Calculations with SevenNet-l3i5, performed in SevenNet, provide the maximum zone-centre phonon frequency without LO shift, volume per atom, density and formation energy of the 9 crystals that contain sodium tabulated below. Not all of these crystals need exist in practice. Calculations of this kind cannot show whether they can be made, and some exist only on paper.

| crystal | max. phonon at Γ, no LO shift (cm⁻¹) | volume per atom (Å³) | density (g/cm³) | formation energy (eV/atom) |
|---|---|---|---|---|
| KNaZrN2 (P-4m2) | 519.1 | 20.084 | 3.0 | -0.42 |
| NaNbSb2O6 (P4mm) | 848.1 | 15.915 | 4.8 | -1.63 |
| NaLaPd10 (P6/mmm) | 249.6 | 18.701 | 9.1 | -0.29 |
| Na2CaZrS4 (Pc) | 331.4 | 21.799 | 2.9 | -1.54 |
| NaSmO2 (P6_3/mmc) | 579.1 | 18.601 | 4.6 | -2.54 |
| NaLaTa2O6 (P4/mmm) | 674.8 | 13.213 | 7.8 | -2.76 |
| NaO3 (I4/mcm) | 1080.2 | 12.780 | 2.3 | -0.56 |
| NaNb2AgO6 (R3) | 868.9 | 12.729 | 5.4 | -2.09 |
| NaLiS2 (P6_3/mmc) | 373.0 | 19.525 | 2.0 | -0.82 |

- The largest volume per atom in the table belongs to Na2CaZrS4 (21.799 Å³), whereas the smallest volume per atom is found for NaNb2AgO6 (12.729 Å³).
- The volume per atom and the maximum zone-centre phonon frequency without LO shift show a broad tendency to run in opposite directions. Crystals with a larger volume per atom mostly have a lower maximum zone-centre phonon frequency without LO shift.
- A counterexample is provided by KNaZrN2 and NaLaPd10. The former has the larger volume per atom, 20.084 Å³ as opposed to 18.701 Å³, but the higher maximum zone-centre phonon frequency without LO shift, 519.1 cm⁻¹ as opposed to 249.6 cm⁻¹.
- Separating out the 5 crystals that contain oxygen gives a mean volume per atom of 14.648 Å³ for this subset and 20.027 Å³ for the others.